## A comparison of gap between filled and empty levels and maximum atomic spin moment across point defects in crystals that contain tellurium

Calculations with r2SCAN in VASP 6.6.1 provide the gap between filled and empty levels and maximum atomic spin moment of the 12 point defects in crystals that contain tellurium shown in the table below.

\begin{tabular}{lrrrr}
\hline
crystal & crystal structure & defect & gap between filled and empty levels (eV) & max. spin moment of an atom (μB) \\
\hline
In4CuAg3Te8 & P-4 & Zr-doped, cell of 32 atoms & 0.00 & 0.55 \\
Zn4CdTeSe4 & R3m & Se vacancy (site 1 of 4), cell of 29 atoms & 0.10 & 0.00 \\
GeTe & R3m & 6.25\% Cr & 0.00 & 3.92 \\
ZnTe & wurtzite & Hf-doped, cell of 36 atoms & 0.12 & 1.06 \\
PbTe & rock salt & 6.25\% Re & 0.00 & 0.93 \\
Zn3TeO6 & R3 & 8.33\% Fe & 0.00 & 3.76 \\
PtTe2 & – & 4.17\% P, sheet & 0.36 & 0.20 \\
BiTeI & – & 25\% Si, sheet & 0.72 & 0.22 \\
Mg2TeSe & Pmn2\_1 & Sb-doped, cell of 32 atoms & 0.59 & 0.27 \\
Ni3TeO6 & R3 & Nb-doped, cell of 40 atoms & 0.00 & 1.67 \\
ZnCd2Hg3Te3S3 & Cm & Te-on-Hg antisite (site 1 of 2), cell of 36 atoms & 0.15 & 0.00 \\
BeTe & zinc blende & close pair of Sb dopants, cell of 32 atoms & 0.36 & 0.00 \\
\hline
\end{tabular}

As a rule, though with some exceptions, the crystals with a larger maximum atomic spin moment are those with a smaller gap between filled and empty levels. One departure concerns Sb-doped Mg2TeSe and the Se vacancy in Zn4CdTeSe4. With a maximum atomic spin moment of 0.27 μB, Sb-doped Mg2TeSe exceeds the Se vacancy in Zn4CdTeSe4 (0.00 μB), while its gap between filled and empty levels, at 0.59 eV, is larger than that of the Se vacancy in Zn4CdTeSe4, at 0.10 eV. The comparison of BiTeI with 25% Si with the Te-on-Hg antisite in ZnCd2Hg3Te3S3 likewise departs from the trend. Here BiTeI with 25% Si exhibits the larger maximum atomic spin moment (0.22 μB versus 0.00 μB), yet its gap between filled and empty levels of 0.72 eV is larger than the 0.15 eV found for the Te-on-Hg antisite in ZnCd2Hg3Te3S3.